# The band gaps of crystals of space group Cm that contain sulfur

Using r2SCAN+rVV10 in VASP, we calculated the band gaps of 12 crystals of space group Cm that contain sulfur, and the results are collected in the table below. Before any of these values were calculated, the structures were relaxed using r2SCAN. The figure for mean atomic mass is no product of the calculations: the formula fixes it.

| crystal | mean atomic mass (u) | band gap (eV) |
|---|---|---|
| MgTiS3 | 33.7 | 0.3 |
| Mg2Ge2Te3S3 | 67.3 | 0.0 |
| Mg2ZnHgTeS3 | 67.3 | 1.7 |
| Pb4TeSO10 | 71.8 | 2.1 |
| Sc2Ge2Te3S2 | 75.8 | 0.9 |
| Mg2Ge2Te3Se2S | 76.7 | 0.3 |
| Ge3Sb2Te3S3 | 85.5 | 0.4 |
| Mg2ZnHgTe3S | 91.2 | 1.4 |
| In4TeSe2S | 97.1 | 0.5 |
| Cd2Bi2S4IBr | 97.8 | 2.1 |
| Cd3Te2S | 104.1 | 0.7 |
| BiSbTe2S | 123.6 | 0.7 |

A similar mean atomic mass need not mean a similar band gap. In4TeSe2S and Cd2Bi2S4IBr are all but level on mean atomic mass, at 97.1 u and 97.8 u, but their band gap comes to 0.5 eV and 2.1 eV respectively. Knowing the mean atomic mass of a crystal in this table tells one little about its band gap.